Using VASP with PBE, we computed the effective electron mass and band gap of 6 crystals of three elements. The results are listed in the table.

```
crystal   structure  electron mass (mₑ)  band gap (eV)
MgZn6Se7        R3m               0.101            1.2
Al3AsN2      Cmc2_1               0.343            1.9
Al6AsP5          R3               0.326            1.9
Zn3Sb2O8       C2/c               0.294            1.4
HfSeO5         Pnma               0.646            2.7
La3AlO6         R-3               1.918            4.0
```

I found that a larger effective electron mass usually went together with a larger band gap. Averaged over the 3 crystals that contain oxygen, the band gap was 2.7 eV. For the other crystals it was 1.7 eV.